This entry collects calculated values of the elastic constant C13, Debye temperature and density for 12 crystals of space group P3m1. All calculations were carried out in GPAW 26.7.0 at the PBE level.

\begin{tabular}{lrrr}
\hline
crystal & C13 (GPa) & elastic Debye temperature (K) & density (g/cm³) \\
\hline
SnPb2SeS2 & 27.90 & 170.06 & 6.861 \\
HgCdTe2 & 20.55 & 142.57 & 6.490 \\
AlIn3N4 & 85.64 & 431.72 & 6.073 \\
YScGaN3 & 92.03 & 572.41 & 5.699 \\
Zn2CdTeSe2 & 29.08 & 217.10 & 5.330 \\
ZnCd2Se3 & 32.24 & 202.55 & 5.305 \\
K2Pb2SbP & 12.63 & 150.34 & 4.988 \\
AlIn2As2P & 31.01 & 293.13 & 4.590 \\
YAlO3 & 40.66 & 444.20 & 4.310 \\
K2Sn2SbP & 14.07 & 199.35 & 3.827 \\
ScAlN2 & 120.74 & 640.09 & 3.305 \\
SiC2 & 69.65 & 1232.98 & 3.186 \\
\hline
\end{tabular}

Taken as a whole, the data suggest that a higher elastic constant C13 is usually accompanied by a higher Debye temperature. One departure from this pattern concerns YScGaN3 and SiC2. The elastic constant C13 of YScGaN3 is higher (92.03 GPa against 69.65 GPa), while its Debye temperature is lower (572.41 K against 1232.98 K). At the upper end of the Debye temperature values stands SiC2, with 1232.98 K. At the lower end stands HgCdTe2, with 142.57 K.